Worked example: defect formation energy and density of states near the Fermi level of point defects in crystals that contain tantalum

We start from a table of 6 point defects in crystals that contain tantalum. For each one it gives the defect formation energy and density of states near the Fermi level, as calculated with r2SCAN in GPAW 26.7.0.

```json
[
  {"crystal": "Hf4TaC5", "crystal structure": "I4/m", "defect": "C vacancy (next to 5 Hf and 1 Ta), cell of 29 atoms", "defect formation energy (eV)": 1.5, "DOS within 0.4 eV of the Fermi level (states/eV per atom)": 0.17},
  {"crystal": "TiTaSi4", "crystal structure": "F222", "defect": "Ti-on-Ta antisite, cell of 36 atoms", "defect formation energy (eV)": -0.3, "DOS within 0.4 eV of the Fermi level (states/eV per atom)": 0.26},
  {"crystal": "HfTa2C3", "crystal structure": "I4/mmm", "defect": "Ta-on-Hf antisite, cell of 30 atoms", "defect formation energy (eV)": 0.7, "DOS within 0.4 eV of the Fermi level (states/eV per atom)": 0.28},
  {"crystal": "ZrHfTa2Si4", "crystal structure": "Pmm2", "defect": "Ta-on-Zr antisite, cell of 32 atoms", "defect formation energy (eV)": 0.3, "DOS within 0.4 eV of the Fermi level (states/eV per atom)": 0.42},
  {"crystal": "Ta2W", "crystal structure": "P4/mmm", "defect": "W-on-Ta antisite (next to 8 Ta), cell of 24 atoms", "defect formation energy (eV)": -0.2, "DOS within 0.4 eV of the Fermi level (states/eV per atom)": 0.84},
  {"crystal": "Ta", "crystal structure": "bcc", "defect": "Ta interstitial, cell of 33 atoms", "defect formation energy (eV)": 6.9, "DOS within 0.4 eV of the Fermi level (states/eV per atom)": 1.00}
]
```

Looking down the density of states near the Fermi level column, the largest value belongs to the Ta interstitial in Ta (1.00 states/eV per atom) and the smallest to the C vacancy in Hf4TaC5 (0.17 states/eV per atom). The density of states near the Fermi level does not follow the defect formation energy in any clear way for these crystals.